**Table: band gaps of crystals that contain arsenic**

The table below lists the band gaps of 8 crystals that contain arsenic, calculated with PW91 in SIESTA 5.4.2. Structural relaxation was done beforehand, with PBEsol. The mean atomic mass needs no calculation, since it follows from the formula alone.

| crystal | band gap (eV) | mean atomic mass (u) |
|---|---|---|
| Ga2In2As3P (Cm) | 0.0 | 78.10 |
| BaCoPdAs2 (I-4m2) | 0.0 | 90.51 |
| GaIn2As3 (Imm2) | 0.0 | 87.35 |
| Ga5SbAs2P2 (I-4m2) | 0.6 | 68.22 |
| Al3BAs4 (P-43m) | 0.7 | 48.93 |
| Ga3AlAs4 (Pmm2) | 0.8 | 66.98 |
| Ca4AsPO (P4/mmm) | 1.2 | 40.32 |
| Mg3AsN (Pnma) | 1.5 | 32.37 |

Averaged over the 4 crystals that contain gallium, the band gap is 0.3 eV. The remaining crystals average 0.8 eV. As the band gap becomes larger, the mean atomic mass mostly becomes lower, with some exceptions. The trend does not hold everywhere. Compare Ga3AlAs4 and Al3BAs4, with a band gap of 0.8 eV and 0.7 eV respectively. Although Ga3AlAs4 has the larger band gap, its mean atomic mass of 66.98 u is higher than the 48.93 u found for Al3BAs4.

Band gaps calculated with PW91 are usually smaller than measured ones.